Using PBEsol in VASP, we computed the change in volume per atom and density of states near the Fermi level of 10 point defects in crystals that contain copper. The table summarizes these results.

| crystal | crystal structure | defect | change in volume (%) | DOS within 0.4 eV of the Fermi level (states/eV per atom) |
|---|---|---|---|---|
| TiAl3CuPt | Amm2 | 16.7% Zn | 0.472 | 0.486 |
| ZrCuSi2 | P4/nmm | 12.5% Hf | −0.298 | 0.391 |
| Ti3Al2Cu2 | I4mm | 10% Pt | 0.648 | 0.707 |
| Ni3Cu3Sn2 | P-6m2 | 16.7% Ag | 2.768 | 0.536 |
| Cu | fcc | 3.7% V | 1.157 | 0.420 |
| Ba2CuH6 | Cmce | 4.17% O | 0.911 | 0.168 |
| Cu2Sb | P4/nmm | Ni-doped, cell of 24 atoms | −0.945 | 0.321 |
| CuS | P6_3/mmc | 16.7% Ag | 5.067 | 0.323 |
| Cu4Ag3Pt | Pmm2 | 12.5% Pd | 1.598 | 0.338 |
| Al3Cu4Ag3 | P3m1 | 25% Pt | 1.994 | 0.304 |

No systematic dependence of the change in volume per atom on the density of states near the Fermi level appears in these data. For the 3 crystals that contain aluminium, the density of states near the Fermi level averages 0.499 states/eV per atom. For the others, it averages 0.357 states/eV per atom.